Values of formation energy and mean nearest-neighbour distance for crystals that contain aluminium

The table lists the formation energy and mean nearest-neighbour distance of 13 crystals that contain aluminium, calculated with PET-OMAD-S in UPET 0.3.1.

| crystal | structure | formation energy (eV/atom) | mean nearest-neighbour distance (Å) |
|---|---|---|---|
| Al2GaIn2P5 | Cm | -0.3770 | 2.397 |
| TiAl4W | Amm2 | -0.2302 | 2.683 |
| AlCu6Ge | Pmm2 | -0.1210 | 2.554 |
| Ba3Al3Si2GeH3 | R3 | -0.5000 | 2.144 |
| AlGa4InN6 | P3m1 | -0.6111 | 1.949 |
| AlCuAg | R3m | -0.0479 | 2.584 |
| MgAl | Imma | 0.0289 | 2.985 |
| TiAl | P3m1 | -0.1104 | 2.787 |
| AlW3 | R-3m | 0.1996 | 2.755 |
| Al2GaInSb4 | Pm | -0.0977 | 2.675 |
| Al2In3P4N | R3m | -0.2835 | 2.309 |
| AlCu | P4/mmm | -0.1751 | 2.596 |
| AlB2AsP2 | P3m1 | -0.1473 | 2.066 |

A higher formation energy mostly goes with a larger mean nearest-neighbour distance in these crystals. Counter to this, AlCu6Ge combines a higher formation energy than TiAl4W (-0.1210 eV/atom against -0.2302 eV/atom) with a smaller mean nearest-neighbour distance (2.554 Å against 2.683 Å). The mean nearest-neighbour distance is largest for MgAl and smallest for AlGa4InN6, at 2.985 Å and 1.949 Å respectively.